I calculated the minimum direct gap and electron affinity of 9 films that contain nitrogen with PBE+D3(BJ) in CP2K, and the table below lists the results. Before these calculations I relaxed the structures with PBE.

| crystal | crystal structure | film | minimum direct gap (eV) | electron affinity (eV) |
|---|---|---|---|---|
| ZnSnN2(100) | Pca2_1 | 8.9 Å | 0.40 | 4.9 |
| Si3N4(0001) | P6_3/m | 4.4 Å | 1.45 | 4.7 |
| ZnGeN2(100) | Pna2_1 | 8.3 Å | 1.18 | 4.4 |
| GaN(110) | zinc blende | 4.8 Å | 1.69 | 4.3 |
| Al2GaAsN2(100) | P2_1 | 15.5 Å | 1.87 | 3.7 |
| Al3B3SbN5(11-20) | – | 9 Å, Sb at the surface | 1.23 | 3.6 |
| Al3B3AsN5(11-20) | – | 9 Å, As at the surface | 1.68 | 3.5 |
| Ga2AsN(11-20) | P3m1 | 3.6 Å | 2.05 | 3.2 |
| MgSiN2(010) | Pna2_1 | 9.7 Å | 3.15 | 2.7 |

Of all entries, MgSiN2(010) comes out with the largest minimum direct gap (3.15 eV), while ZnSnN2(100) has the smallest (0.40 eV). Where the minimum direct gap is larger, the electron affinity tends to be smaller, with some exceptions. Compare GaN(110) with Al3B3SbN5(11-20): the first has the larger minimum direct gap (1.69 eV against 1.23 eV) and still the larger electron affinity (4.3 eV against 3.6 eV).